### Data brief on crystals that contain sulfur: formation energy, volume per atom and minimum direct gap

This brief covers 11 crystals that contain sulfur. The formation energy, volume per atom and minimum direct gap in the table come from my PBE calculations in VASP 6.6.1. The mean atomic mass is not a calculated result. It follows directly from the formula.

\begin{tabular}{lrrrrr}
\hline
crystal & structure & formation energy (eV/atom) & mean atomic mass (u) & volume per atom (Å³) & minimum direct gap (eV) \\
\hline
CsAgH4SO5 & Cm & -1.1125 & 29.74 & 15.08 & 3.3 \\
ZnAl2S4 & spinel & -1.0166 & 35.37 & 18.32 & 2.5 \\
Mg3CdS4 & P3m1 & -1.2218 & 39.20 & 23.79 & 2.2 \\
K5NaS3 & P-62m & -0.8929 & 34.96 & 33.75 & 1.4 \\
ScAlGaInS6 & Cm & -0.9250 & 44.88 & 20.83 & 1.3 \\
HfSO & half-Heusler & -1.8425 & 75.52 & 15.73 & 1.3 \\
ZnPb2Se2S & I-4m2 & -0.4293 & 111.63 & 32.84 & 1.0 \\
MgPb4Se4S & I4mm & -0.6573 & 120.10 & 28.06 & 0.7 \\
Pb7Se3S4 & R3m & -0.5526 & 129.68 & 28.33 & 0.5 \\
Cd2TeS & P-4m2 & -0.5089 & 96.12 & 30.89 & 0.5 \\
Zr2HfTiS8 & C2/m & -1.4718 & 55.44 & 22.77 & 0.2 \\
\hline
\end{tabular}

Of all entries, CsAgH4SO5 shows the largest minimum direct gap, 3.3 eV. At the other end is Zr2HfTiS8, with 0.2 eV. On the whole, a larger minimum direct gap mostly comes with a lower mean atomic mass here.

I note an exception in ZnPb2Se2S and Zr2HfTiS8. The minimum direct gap is 1.0 eV for ZnPb2Se2S and 0.2 eV for Zr2HfTiS8, and the mean atomic mass is 111.63 u and 55.44 u, so the mean atomic mass of ZnPb2Se2S is higher. For the 3 entries that contain selenium, the mean minimum direct gap comes to 0.7 eV. For the others it is 1.6 eV. I cannot tell from these calculations whether all the crystals listed can be made. Some of them exist only on paper.